# Table of Fermi velocity, volume per atom and band gap for crystals that contain indium

Here are 11 crystals that contain indium. The Fermi velocity, volume per atom and band gap in each row come from SCAN calculations run in VASP 6.6.1.

```
crystal,structure,mean Fermi velocity (×10⁵ m/s),volume per atom (Å³),band gap (eV)
Li2InAg,F-43m,11.0,17.07,0.00
InNiAuSn,P3m1,8.5,19.09,0.00
InCuAg2,P3m1,11.2,17.12,0.00
InTe,rock salt,10.0,30.03,0.00
InBi,rock salt,11.1,30.43,0.00
InPb,R-3m,13.0,28.78,0.00
InAgSn,half-Heusler,10.3,25.67,0.00
InAuSb2,P-4m2,7.2,31.17,0.00
InPb,CsCl type,13.4,28.55,0.00
GaInSe2,P4/mmm,8.6,22.96,0.00
In2Ge,antifluorite,8.9,26.13,0.00
```

Between the volume per atom and the Fermi velocity there is no clear pattern here. The volume per atom ranges from 17.07 Å³ for Li2InAg up to 31.17 Å³ for InAuSb2. The 3 crystals that contain silver have a mean volume per atom of 19.95 Å³. The others average 27.14 Å³.